Below are 18 magnesium-doped crystals, each with its substitution energy and distance to the site's neighbours as calculated with PBEsol in VASP.

```
crystal     crystal structure                                                                 defect  substitution energy (eV)  mean distance to neighbours (Å)
La2AlFeO6                 R-3                                             Mg-doped, cell of 40 atoms                     -3.58                             2.01
Cs2InAgCl6              Fm-3m                                             Mg-doped, cell of 40 atoms                     -2.71                             2.52
ScInN2                   R-3m     Mg-doped, −2% biaxial strain in the (0001) plane, cell of 28 atoms                     -1.34                             2.28
NaIO4                  I4_1/a                                             Mg-doped, cell of 24 atoms                     -1.32                             2.30
CdCu2SnTe4              I-42m                                             Mg-doped, cell of 32 atoms                     -0.94                             2.78
Ag                        hcp                                             Mg-doped, cell of 36 atoms                     -0.83                             2.87
Y2ScInN4                I-4m2                                             Mg-doped, cell of 32 atoms                     -0.81                             2.34
BiVO4                  I4_1/a                                             Mg-doped, cell of 24 atoms                     -0.77                             2.33
In                     I4/mmm                                             Mg-doped, cell of 27 atoms                     -0.17                             3.28
InN                  wurtzite                                             Mg-doped, cell of 36 atoms                     -0.12                             2.10
InSb              zinc blende                                             Mg-doped, cell of 32 atoms                      0.00                             2.79
BeAuSb                 P6_3mc                                             Mg-doped, cell of 24 atoms                      0.03                             2.80
GaN                    Cmc2_1  Mg-doped, −1.2% biaxial strain in the (11-20) plane, cell of 32 atoms                      1.23                             2.03
LiZnN            half-Heusler                                             Mg-doped, cell of 48 atoms                      1.25                             2.10
CaNiH3       cubic perovskite                                             Mg-doped, cell of 35 atoms                      1.52                             2.45
Si7Ge                     R3m                                             Mg-doped, cell of 32 atoms                      1.57                             2.56
GaAlN2                    R3m                                             Mg-doped, cell of 28 atoms                      3.14                             2.05
Al2SiO5                   P-1                                             Mg-doped, cell of 32 atoms                      3.39                             2.03
```

Across these crystals, knowing the substitution energy tells little about the distance to the site's neighbours. The largest distance to the site's neighbours belongs to Mg-doped In (3.28 Å), the smallest to Mg-doped La2AlFeO6 (2.01 Å). The defect energies refer to neutral defects, with atoms exchanged with the pure elements.